For 10 crystals that contain tin, the table gives the density and volume per atom as calculated in VASP 6.6.1 at the PBEsol level. Mean atomic masses need no calculation of the kind above. They are read off the chemical formula.

| crystal | structure | density (g/cm³) | mean atomic mass (u) | volume per atom (Å³) |
|---|---|---|---|---|
| CuAuSn | R-3m | 11.215 | 126.41 | 18.7 |
| CdSn3Te3Se | Pmmm | 6.688 | 116.29 | 28.9 |
| CuPdSn2 | Pmma | 8.845 | 101.85 | 19.1 |
| CdHg2SnS4 | P4/mmm | 7.548 | 95.07 | 20.9 |
| SiGe5Sn2 | Pm | 5.193 | 78.58 | 25.1 |
| Ti3SnSe8 | P-4 | 4.500 | 74.51 | 27.5 |
| SiSn | P3m1 | 4.556 | 73.40 | 26.8 |
| FeSnPb2O6 | P4/mmm | 9.137 | 68.49 | 12.4 |
| Sn3N4 | P6_3 | 5.899 | 58.88 | 16.6 |
| Sr2Li2AlSn | P6_3mc | 3.365 | 55.80 | 27.5 |

Compared pair by pair, the crystal whose volume per atom is larger usually has the lower density. The tendency does not hold for CdSn3Te3Se and SiSn. Although CdSn3Te3Se has a larger volume per atom (28.9 Å³ against 26.8 Å³), its density of 6.688 g/cm³ is higher than the 4.556 g/cm³ of SiSn.

The higher density of CdSn3Te3Se compared with SiSn comes from its heavier atoms. The mean atomic mass is 116.29 u for CdSn3Te3Se and 73.40 u for SiSn, and this outweighs the larger volume per atom of CdSn3Te3Se. CuPdSn2 is another exception: it has the larger volume per atom (19.1 Å³ against 16.6 Å³ for Sn3N4), yet its density is higher (8.845 g/cm³ against 5.899 g/cm³). CuPdSn2 is denser than Sn3N4 even though its atoms take up more room. The reason is the heavier atoms of CuPdSn2, with a mean atomic mass of 101.85 u against 58.88 u. CdSn3Te3Se has the largest volume per atom in the table, 28.9 Å³, and FeSnPb2O6 has the smallest volume per atom, 12.4 Å³.